Calculations with r2SCAN in VASP gave the formation energy and minimum optical phonon frequency of the 13 crystals of three elements shown below.

| crystal | structure | formation energy (eV/atom) | min. optical phonon at Γ (cm⁻¹) |
|---|---|---|---|
| PtMoSi | half-Heusler | 0.05 | 216 |
| PtRhSi | half-Heusler | -0.86 | 213 |
| WSiGe | P3_212 | 0.03 | 128 |
| GaIn2P3 | Imm2 | -0.41 | 71 |
| InAuS2 | I-42d | -0.40 | -43 |
| ScGa3C3 | P-6m2 | 0.55 | 64 |
| B2SbAs | R3m | 0.18 | 117 |
| CaPd2P2 | I4/mmm | -0.92 | 67 |
| TiBiO3 | cubic perovskite | -2.16 | -93 |
| MnCdTe2 | R3m | -0.57 | 33 |
| Al4PN3 | P-43m | -1.14 | 255 |
| PtSnO4 | P2/m | -1.24 | 66 |
| InAgSe2 | P3m1 | -0.44 | 27 |

No crystal in the table exceeds the formation energy of ScGa3C3, which is 0.55 eV/atom. None falls below that of TiBiO3, which is -2.16 eV/atom. Knowing the minimum optical phonon frequency of a crystal in this table says little about its formation energy.

A negative value in the frequency column marks an imaginary mode. Such a mode means that this form of the structure is not stable.